# Calculated bulk modulus, elastic constant C11 and density of crystals of space group P-3m1 that contain selenium

This table holds calculated bulk modulus, elastic constant C11 and density for 17 crystals of space group P-3m1 that contain selenium. The method is PBE+D3(BJ), and the program is the unnamed code. The column of mean atomic mass follows directly from each formula.

\begin{tabular}{lrrrr}
\hline
crystal & bulk modulus (GPa) & C11 (GPa) & mean atomic mass (u) & density (g/cm³) \\
\hline
ZrPt3Se8 & 47 & 121.3 & 109 & 8.473 \\
ZrPtSe2S2 & 46 & 147.4 & 85 & 6.704 \\
Zr2Se3S & 41 & 118.0 & 75 & 5.303 \\
TaSnSe4 & 41 & 122.5 & 103 & 7.309 \\
ZrTiSe4 & 39 & 108.4 & 76 & 5.631 \\
ZrTiSe2S2 & 39 & 122.2 & 60 & 4.700 \\
Hf2TiSe6 & 37 & 114.1 & 98 & 7.043 \\
Zr3HfSe8 & 37 & 115.9 & 90 & 6.161 \\
Zr2Hf3Se10 & 37 & 118.1 & 101 & 6.861 \\
ZrHf3Se8 & 37 & 118.8 & 105 & 7.160 \\
Hf2SnSe6 & 35 & 114.7 & 106 & 7.060 \\
Hf3SnSe8 & 35 & 97.7 & 107 & 7.164 \\
HfSn3Se8 & 34 & 96.1 & 97 & 6.355 \\
Al2SeS & 33 & 101.4 & 41 & 2.983 \\
Ga2SeS & 33 & 100.7 & 63 & 4.517 \\
In2SeS & 28 & 67.2 & 85 & 5.071 \\
Sc2SeS2 & 28 & 52.6 & 47 & 2.861 \\
\hline
\end{tabular}

The elastic constant C11 is mostly higher where the bulk modulus is higher. ZrTiSe4 and Zr3HfSe8 break the pattern. The bulk modulus of ZrTiSe4 is higher (39 GPa against 37 GPa), but its elastic constant C11 is lower (108.4 GPa against 115.9 GPa). Mean elastic constant C11: 121.3 GPa for the 8 crystals that contain zirconium, 96.3 GPa for the rest.